**Outward shift of the neighbours and maximum shift of a host atom of point defects in crystals that contain boron**

For 10 point defects in crystals that contain boron, the outward shift of the neighbours and maximum shift of a host atom given below were obtained from PBE calculations performed with the unnamed code.

```
crystal,crystal structure,defect,mean outward shift of neighbours (Å),max. shift of a host atom (Å)
GaB6As,C2,"As-on-Ga antisite (site 1 of 2), cell of 32 atoms",0.018,0.478
AlBSb2,R3m,"Al vacancy, cell of 27 atoms",-0.326,0.419
AlGa3B2P6,Cm,"Ga-on-B antisite, cell of 36 atoms",0.275,0.295
Re7B3,P6_3mc,"Re vacancy (site 3 of 3), cell of 39 atoms",-0.234,0.247
GaBO3,R-3c,"B-on-Ga antisite, cell of 40 atoms",-0.054,0.224
BPO4,I-4,"B vacancy, cell of 47 atoms",0.147,0.223
BN,wurtzite,"B vacancy, cell of 47 atoms",0.144,0.147
LaLuRh6B4,P6/mmm,"B vacancy (site 2 of 2), cell of 35 atoms",0.110,0.131
WB,I4_1/amd,"W vacancy, cell of 31 atoms",-0.066,0.124
TiCrMo2B4,Amm2,"Mo vacancy, cell of 23 atoms",-0.022,0.069
```

A comparison of the maximum shift of a host atom with the outward shift of the neighbours reveals no clear trend for the crystals listed. The largest maximum shift of a host atom in the table is that of the As-on-Ga antisite in GaB6As, at 0.478 Å, whereas the Mo vacancy in TiCrMo2B4, at 0.069 Å, has the smallest. Separating the 3 crystals that contain gallium from the others gives mean values of the maximum shift of a host atom of 0.332 Å and 0.194 Å, respectively.